### Crystals of space group P2_1: formation energy, mean nearest-neighbour distance and density

For 15 crystals of space group P2_1, the table gives the formation energy, mean nearest-neighbour distance and density that PBEsol calculations in Quantum ESPRESSO 7.5 yield. The calculations do not produce the mean atomic mass. It follows from the formula.

```
crystal	formation energy (eV/atom)	mean atomic mass (u)	mean nearest-neighbour distance (Å)	density (g/cm³)
SiP2C	0.3829	25.51	1.87	3.039
Mg2SiGeN4	-1.0023	25.67	1.85	3.803
Ba2SiGeO6	-2.6822	47.14	1.86	4.796
VMnSi2	-0.5143	40.51	2.31	5.602
AlGaInN3	-0.7137	42.26	1.94	5.733
WTeO6	-1.4524	50.93	1.87	6.417
CrMoSi2	-0.3610	51.03	2.38	6.456
Co2GeSeS2	-0.4790	55.60	2.24	6.603
NiRuSi2	-0.6757	53.98	2.37	7.505
CoPdSi2	-0.5004	55.38	2.38	7.548
Cr2GaAs	-0.0390	62.16	2.38	7.879
YTaO4	-3.2966	55.64	2.04	7.892
CoMoGe2	-0.1459	75.04	2.41	9.070
Ru2SiGe	-0.4989	75.71	2.41	9.328
Pt2Bi3P	-0.2364	174.68	2.57	12.752
```

The lowest density belongs to SiP2C (3.039 g/cm³), the highest density to Pt2Bi3P (12.752 g/cm³). The mean atomic mass and the density tend to rise together: a higher mean atomic mass usually comes with a higher density. The tendency does not hold for Ba2SiGeO6 and VMnSi2. Although Ba2SiGeO6 has a higher mean atomic mass (47.14 u against 40.51 u), its density is lower than that of VMnSi2 (4.796 g/cm³ against 5.602 g/cm³). More room per atom explains the lower density of Ba2SiGeO6: each atom occupies 16.320 Å³, against 12.008 Å³ in VMnSi2. This difference exceeds the effect of its heavier atoms.